Minimum direct gaps for a set of crystals of space group Cm

Using GPAW with HSE06@PBE, we calculated the minimum direct gaps of 11 crystals of space group Cm. Here are the numbers. For the structures, we relied on a prior relaxation with LDA. The mean atomic mass in the table comes straight from the formula, not from the calculations.

```
crystal      minimum direct gap (eV)  mean atomic mass (u)
Bi5SbTe5Se4                      0.3                141.37
AlGa5AsP5                        1.6                 50.45
Al2In2As3P                       1.6                 67.42
MgZnO2                           3.9                 30.42
In2IBr                           1.0                109.11
Al3Ga4As7                        2.0                 63.16
In2Cd3GeO8                       1.5                 54.82
ZnCd3S4                          2.3                 66.36
GaAl3As4                         1.8                 56.29
Bi3SbTe5Se                       0.3                146.57
ZnCd3Se4                         1.6                 89.81
```

There is a tendency for a larger minimum direct gap to come with a lower mean atomic mass, with some exceptions. One exception is ZnCd3S4 compared with AlGa5AsP5: ZnCd3S4 has the larger minimum direct gap of the two (2.3 eV against 1.6 eV), yet its mean atomic mass is higher (66.36 u against 50.45 u).